## Crystals that contain tantalum: calculated bulk modulus, Poisson's ratio, longitudinal speed of sound and Debye temperature

We begin with a table of 13 crystals that contain tantalum. It shows the bulk modulus, Poisson's ratio, longitudinal speed of sound and Debye temperature of each crystal, calculated in the unnamed plane-wave code with PBEsol.

\begin{tabular}{lrrrrr}
\hline
crystal & structure & bulk modulus (GPa) & Poisson's ratio & longitudinal speed of sound (km/s) & elastic Debye temperature (K) \\
\hline
TaPt4 & I4/m & 287.25 & 0.336 & 4.54 & 304 \\
Ta2Zn3CdN6 & C2 & 113.58 & 0.346 & 4.35 & 309 \\
Ti3Ta3Al2 & R32 & 150.22 & 0.339 & 4.90 & 317 \\
TaW12Mo & P-1 & 313.41 & 0.295 & 5.23 & 374 \\
TaNiSi & half-Heusler & 202.83 & 0.327 & 5.54 & 382 \\
TaNbMo2As8 & Pm & 148.29 & 0.243 & 5.61 & 419 \\
HfTaAlC & P-6m2 & 176.10 & 0.222 & 5.53 & 441 \\
Ba2HfTaO6 & Fm-3m & 181.94 & 0.278 & 5.95 & 455 \\
Ta4NbC5 & P-6m2 & 305.34 & 0.304 & 6.17 & 485 \\
TaAlMoC & P6\_3mc & 203.77 & 0.234 & 6.27 & 510 \\
TaNbC2 & P-3m1 & 301.93 & 0.265 & 7.02 & 581 \\
ZrTaMoSi6 & P2 & 181.99 & 0.192 & 7.36 & 612 \\
TiTaWC3 & Imm2 & 336.06 & 0.226 & 7.27 & 655 \\
\hline
\end{tabular}

The Poisson's ratio ranges from 0.192 for ZrTaMoSi6 to 0.346 for Ta2Zn3CdN6. The table suggests an inverse connection between Poisson's ratio and Debye temperature. Crystals with a higher Poisson's ratio usually show a lower Debye temperature. Not every crystal fits this picture. For TaNbC2 the Poisson's ratio is 0.265, which is higher than the 0.222 of HfTaAlC, but for HfTaAlC the Debye temperature is 441 K, and that of TaNbC2, 581 K, is higher. A similar Poisson's ratio does not imply a similar Debye temperature, as HfTaAlC (0.222, 441 K) and TiTaWC3 (0.226, 655 K) show. Of the crystals in the table, 4 contain molybdenum. Their mean Poisson's ratio is 0.241, whereas the remaining crystals have a mean of 0.294.